Calculated values of density of states near the Fermi level, formation energy and mean nearest-neighbour distance for crystals of three elements

The table below lists the density of states near the Fermi level, formation energy and mean nearest-neighbour distance of 8 crystals of three elements, which I calculated with LDA in SIESTA 5.4.2.

| crystal | DOS within 0.2 eV of the Fermi level (states/eV per atom) | formation energy (eV/atom) | mean nearest-neighbour distance (Å) |
|---|---|---|---|
| Ba2IrO4 (I4/mmm) | 0.49 | −2.426 | 2.177 |
| PdPtS4 (P2/m) | 0.25 | −0.566 | 2.372 |
| NbSn2Se6 (C2/m) | 0.29 | −0.486 | 2.639 |
| Ta2RuW (P4/mmm) | 0.42 | −0.287 | 2.728 |
| Al5CuAu4 (P-6m2) | 0.39 | −0.220 | 2.640 |
| Mo2SiC (R-3m) | 0.72 | −0.159 | 2.240 |
| Zn2Al5Cu3 (Cm) | 0.25 | −0.091 | 2.451 |
| AlBAs2 (P-3m1) | 0.34 | 0.169 | 2.173 |

In this set, the formation energy is highest for AlBAs2 and lowest for Ba2IrO4. For these crystals, knowing the formation energy says little about the mean nearest-neighbour distance. The 3 crystals that contain aluminium have a mean formation energy of −0.047 eV/atom, compared with −0.785 eV/atom for the others.